**Calculated maximum shift of a host atom, outward shift of the neighbours and defect formation energy of titanium vacancies**

For each of 14 titanium vacancies, the maximum shift of a host atom, outward shift of the neighbours and defect formation energy were calculated using PET-MAD-S 1.6 as implemented in UPET, and the results are collected in the following table.

\begin{tabular}{lrrrrr}
\hline
crystal & crystal structure & defect & max. shift of a host atom (Å) & mean outward shift of neighbours (Å) & defect formation energy (eV) \\
\hline
Ti8CN3 & P-4m2 & Ti vacancy (site 1 of 4), cell of 23 atoms & 0.20 & 0.02 & 3.8 \\
TiTaAl6 & P4/mmm & Ti vacancy, cell of 31 atoms & 0.16 & -0.03 & 3.1 \\
TiSiGe & F222 & Ti vacancy (next to 6 Ge and 4 Si), cell of 35 atoms & 0.15 & -0.06 & 3.5 \\
Ti5Te4 & I4/m & Ti vacancy (12-fold site), cell of 26 atoms & 0.13 & -0.02 & 1.6 \\
Ti5Re24 & I-43m & Ti vacancy (next to 15 Re and 1 Ti), cell of 28 atoms & 0.12 & -0.03 & 3.1 \\
ZrTi4N5 & C2/m & Ti vacancy (site 1 of 2), cell of 29 atoms & 0.11 & 0.08 & 3.1 \\
ZrHf3Ti4Si8 & Pm & Ti vacancy (site 1 of 4), cell of 31 atoms & 0.10 & -0.06 & 3.2 \\
ZrHfTiN3 & P3m1 & Ti vacancy, cell of 23 atoms & 0.10 & 0.10 & 2.9 \\
ZrTiPTe2 & – & Ti vacancy, sheet, cell of 34 atoms & 0.10 & -0.04 & 3.8 \\
Ti6CN5 & C2/m & Ti vacancy (next to 6 N), cell of 23 atoms & 0.08 & 0.07 & 4.0 \\
Ti5Ge3 & P6\_3/mcm & Ti vacancy (8-fold site), cell of 31 atoms & 0.08 & -0.05 & 2.4 \\
Ti5Ga4 & P6\_3/mcm & Ti vacancy (14-fold site), cell of 35 atoms & 0.06 & -0.01 & 2.0 \\
TiC & rock salt & Ti vacancy, cell of 31 atoms & 0.06 & 0.06 & 8.9 \\
TiTaAl4 & Amm2 & Ti vacancy, cell of 35 atoms & 0.06 & -0.03 & 2.1 \\
\hline
\end{tabular}

Of the crystals listed, 4 contain nitrogen. Their outward shift of the neighbours averages 0.07 Å, whereas the remaining crystals average -0.03 Å. Within this set, the outward shift of the neighbours shows no systematic dependence on the maximum shift of a host atom.

All defects are neutral, and their energies refer to atoms exchanged with the pure elements.